This page collects calculated surface energy and mean nearest-neighbour distance for 11 films that contain aluminium. The calculations used SevenNet-l3i5 as implemented in SevenNet.

\begin{tabular}{lrrrr}
\hline
crystal & crystal structure & film & surface energy (J/m²) & mean nearest-neighbour distance (Å) \\
\hline
Al2O3(100) & C2/m & 17.4 Å & 0.64 & 1.801 \\
TiTaAlC(11-20) & P-3m1 & 6.2 Å & 2.21 & 2.244 \\
AlGaBi2(11-20) & P3m1 & 4.5 Å & 0.31 & 2.693 \\
ScAlO3(100) & C2/m & 12.3 Å & 0.55 & 1.842 \\
NbAlRu2(110) & Heusler & 4.3 Å & 2.40 & 2.537 \\
AlGaO3(10-11) & R-3 & 8.1 Å & 1.57 & 1.818 \\
InAlN2(11-20) & P3m1 & 5.0 Å & 1.36 & 1.919 \\
Al2CO(11-20) & R3m & 8.1 Å & 1.32 & 1.878 \\
Al2CuAg2(010) & Immm & 7.8 Å & 1.08 & 2.620 \\
TaAlCo2(110) & Heusler & 6.2 Å & 1.85 & 2.480 \\
AlCo(110) & CsCl type & 10.0 Å & 1.83 & 2.423 \\
\hline
\end{tabular}

Across the table the mean nearest-neighbour distance ranges from 1.801 Å for Al2O3(100) to 2.693 Å for AlGaBi2(11-20). No clear trend connects the surface energy with the mean nearest-neighbour distance here.